r2SCAN calculations performed in the unnamed code provide the density of states near the Fermi level, change in volume per atom and substitution energy of the 13 aluminium-doped crystals that contain silicon collected here.

```
crystal      crystal structure                      defect  DOS within 0.4 eV of the Fermi level (states/eV per atom)  change in volume (%)  substitution energy (eV)
Y5Si3                 P6_3/mcm  Al-doped, cell of 32 atoms                                                       0.58                   1.0                      1.24
ZrTiSi2                 Pmn2_1  Al-doped, cell of 32 atoms                                                       0.37                   0.8                      0.80
Mg2Pd3Si                  R-3m  Al-doped, cell of 24 atoms                                                       0.27                   0.8                      0.03
TiTa2Si2                P4/mbm  Al-doped, cell of 30 atoms                                                       0.29                   0.6                      0.89
Ti3SiC2               P6_3/mmc  Al-doped, cell of 48 atoms                                                       0.29                   0.6                      0.29
NbReSi                   P-62m  Al-doped, cell of 27 atoms                                                       0.50                   0.6                      0.70
YSi2                  I4_1/amd  Al-doped, cell of 30 atoms                                                       0.42                   0.6                     -0.18
NiSi                      Pnma  Al-doped, cell of 32 atoms                                                       0.25                   0.4                     -0.13
ZrTiSi4                   Amm2  Al-doped, cell of 30 atoms                                                       0.24                   0.4                     -0.06
Ni2Pd2SiGe3                 Pm  Al-doped, cell of 32 atoms                                                       0.31                   0.2                     -0.46
Si3Ge2SnC2                P3m1  Al-doped, cell of 32 atoms                                                       0.07                   0.1                     -1.60
WSiGe                       Cm  Al-doped, cell of 45 atoms                                                       0.17                  -0.1                     -0.88
W4Si5Ge3                  Amm2  Al-doped, cell of 24 atoms                                                       0.19                  -0.1                     -0.79
```

The highest density of states near the Fermi level in the table belongs to Al-doped Y5Si3 (0.58 states/eV per atom), the lowest density of states near the Fermi level to Al-doped Si3Ge2SnC2 (0.07 states/eV per atom). Change in volume per atom and density of states near the Fermi level are positively correlated in this set: crystals whose change in volume per atom is larger mostly have a higher density of states near the Fermi level. One exception concerns Al-doped Mg2Pd3Si and Al-doped NbReSi. The change in volume per atom is larger for Al-doped Mg2Pd3Si (0.8 %) than for Al-doped NbReSi (0.6 %), whereas the density of states near the Fermi level is lower for Al-doped Mg2Pd3Si (0.27 states/eV per atom) than for Al-doped NbReSi (0.50 states/eV per atom). The 4 crystals that contain germanium have a mean density of states near the Fermi level of 0.18 states/eV per atom, compared with 0.36 states/eV per atom for the others.